### Table of volume per atom, lattice parameter c, formation energy and minimum direct gap for crystals of space group C2 that contain sulfur

Listed below are 6 crystals of space group C2 that contain sulfur. For each, the volume per atom, lattice parameter c, formation energy and minimum direct gap were calculated with r2SCAN+D3(BJ), using the unnamed plane-wave code.

| crystal | volume per atom (Å³) | c (Å) | formation energy (eV/atom) | minimum direct gap (eV) |
|---|---|---|---|---|
| InPSe2S2 | 26.0 | 5.73 | −0.46 | 2.5 |
| ScPSe2S2 | 24.3 | 6.12 | −0.94 | 1.3 |
| Sc4Se2SO3 | 16.5 | 6.39 | −2.69 | 1.5 |
| AlPSe2S2 | 24.0 | 5.58 | −0.61 | 2.1 |
| BiTeS2 | 30.0 | 6.95 | −0.23 | 0.9 |
| GaPSe2S2 | 23.9 | 5.54 | −0.47 | 2.3 |

Among these crystals, the volume per atom is largest for BiTeS2 (30.0 Å³). It is smallest for Sc4Se2SO3 (16.5 Å³). In most cases, the crystal with the larger volume per atom also has the higher formation energy. Some pairs break this pattern. ScPSe2S2 and GaPSe2S2 go against this tendency. ScPSe2S2 has the larger volume per atom of the two (24.3 Å³ against 23.9 Å³). Yet its formation energy is lower (−0.94 eV/atom against −0.47 eV/atom). In the series AlPSe2S2 24.0 Å³, GaPSe2S2 23.9 Å³, InPSe2S2 26.0 Å³, only one element changes, moving down its group. The volume per atom rises at some steps and falls at others.